### Computed values of change in volume per atom and distance to the site's neighbours for point defects in crystals that contain sulfur

This table records the change in volume per atom and distance to the site's neighbours calculated for 14 point defects in crystals that contain sulfur. UPET 0.3.1 was used with PET-MAD-S 1.6+D3(BJ) throughout.

```
crystal      crystal structure                      defect  change in volume (%)  mean distance to neighbours (Å)
WMoTeS3                   P3m1  Se-doped, cell of 24 atoms                  1.13                           2.5325
Ag3PS4                  Pmn2_1  Te-doped, cell of 32 atoms                  2.33                           2.4324
Mo4Te3Se2S3                 Cm                     8.33% I                  0.23                           2.7870
Cd2SeS                    P3m1  Ga-doped, cell of 32 atoms                 -1.19                           2.4197
GaInS2                     R3m                      25% Sb                  7.13                           2.6775
Zn2SeS                     R3m  As-doped, cell of 28 atoms                  0.13                           2.3522
ZnS                     P6_3mc                     4.17% P                  0.28                           2.2794
Bi2Te2S                   R-3m  As-doped, cell of 35 atoms                 -0.91                           2.7909
HfSnS4                    P3m1  In-doped, cell of 24 atoms                 -0.65                           2.6094
CdHgTeS                    R3m  As-doped, cell of 28 atoms                  0.54                           2.5591
WMoSe2S2                    Pm                       25% P                 -0.10                           2.4091
WMoTe2S2                  P3m1   P-doped, cell of 24 atoms                  0.12                           2.4214
TiZnAs2S8                   C2                     6.25% P                  2.33                           2.0907
Al2CS                      R3m   P-doped, cell of 28 atoms                  3.58                           2.3292
```

Sorting the crystals by change in volume per atom did not bring the distances to the site's neighbours into any clear order.